We calculate the lattice parameter c, volume per atom and Fermi velocity of 9 crystals of the WC type with revTPSS, running VASP, and collect the results in this table. The mean atomic mass column needs only the formula of each crystal, not a calculation.

```
crystal,mean atomic mass (u),c (Å),volume per atom (Å³),mean Fermi velocity (×10⁵ m/s)
TiS,40.0,3.2220,14.670,2.399
FePd,81.1,4.2934,13.309,3.421
CoPd,82.7,4.2187,12.815,3.539
GaN,41.9,2.6662,9.999,5.111
MoP,63.5,3.1929,14.230,6.353
WP,107.4,3.2089,14.312,6.958
LiPd,56.7,4.1603,13.618,7.444
HgPb,203.9,5.2739,26.671,11.580
CdPb,159.8,5.3118,26.210,12.345
```

In most cases, a crystal whose mean atomic mass is higher also has a higher Fermi velocity. CoPd breaks the pattern relative to LiPd. Its mean atomic mass is higher (82.7 u against 56.7 u), while its Fermi velocity is lower (3.539 ×10⁵ m/s against 7.444 ×10⁵ m/s). TiS shows the lowest Fermi velocity (2.399 ×10⁵ m/s), while CdPb shows the highest (12.345 ×10⁵ m/s).